**Table of ionisation energy, band gap and electron affinity for films that contain magnesium**

For this exercise we computed the ionisation energy, band gap and electron affinity of 6 films that contain magnesium with PBEsol, using the unnamed code, and collected the results in the following table.

| crystal | crystal structure | film | ionisation energy (eV) | band gap (eV) | electron affinity (eV) |
|---|---|---|---|---|---|
| MgZn2Cd3O6(10-10) | P31m | 15.2 Å | 5.82 | 0.734 | 5.09 |
| MgZnCdP2(11-20) | – | 8 Å, Cd at the surface | 4.40 | 0.335 | 4.07 |
| Mg2PbSe3(001) | – | 9 Å, Mg at the surface | 5.04 | 0.296 | 4.74 |
| MgAg2GeTe4(100) | I-42m | 15.8 Å | 5.50 | 0.396 | 5.11 |
| Mg3ZnO4(110) | P4/mmm | 4.2 Å | 4.89 | 2.336 | 2.56 |
| MgZnSe2(10-10) | R-3m | 7.7 Å | 4.96 | 0.320 | 4.64 |

The ionisation energy is highest for MgZn2Cd3O6(10-10), at 5.82 eV, and lowest for MgZnCdP2(11-20), at 4.40 eV. As a rule, though not without exceptions, the crystals whose electron affinity is larger are also those whose ionisation energy is higher. Contrary to this tendency, MgZnCdP2(11-20) has a larger electron affinity than Mg3ZnO4(110) (4.07 eV against 2.56 eV), while its ionisation energy is lower (4.40 eV against 4.89 eV).